Results for linear thermal expansion coefficient at 300 K, longitudinal speed of sound, Poisson's ratio and Grüneisen parameter of crystals of space group R-3m

This table contains 9 crystals of space group R-3m. Their linear thermal expansion coefficient at 300 K, longitudinal speed of sound, Poisson's ratio and Grüneisen parameter were computed in UPET 0.3.1 with PET-OMAD-S.

| crystal | linear thermal expansion at 300 K (×10⁻⁶/K) | longitudinal speed of sound (km/s) | Poisson's ratio | Grüneisen parameter at 300 K |
|---|---|---|---|---|
| ScZr2B6 | 5.45 | 9.42 | 0.140 | 1.3 |
| ZrTiN2 | 7.69 | 8.02 | 0.265 | 1.8 |
| Hf2VB6 | 6.74 | 7.38 | 0.159 | 1.6 |
| YHf2B6 | 6.14 | 7.15 | 0.147 | 1.4 |
| CoPdO2 | 5.85 | 6.46 | 0.329 | 1.3 |
| Al2SbP | 20.63 | 5.31 | 0.309 | 2.5 |
| As | 20.82 | 4.11 | 0.221 | 1.6 |
| LuTlS2 | 7.82 | 3.10 | 0.337 | 0.7 |
| Bi4Te3 | 13.59 | 2.55 | 0.306 | 1.2 |

For LuTlS2 a Poisson's ratio of 0.337 was obtained, the highest in the set, and for ScZr2B6 one of 0.140, the lowest. Crystals with a higher longitudinal speed of sound tend to have a lower Poisson's ratio. Against the trend, a higher longitudinal speed of sound is found for ZrTiN2 than for YHf2B6 (8.02 km/s and 7.15 km/s), whereas the Poisson's ratio of ZrTiN2 is higher: 0.265, compared with 0.147. The mean Poisson's ratio is 0.149 for the 3 crystals that contain boron and 0.294 for all others.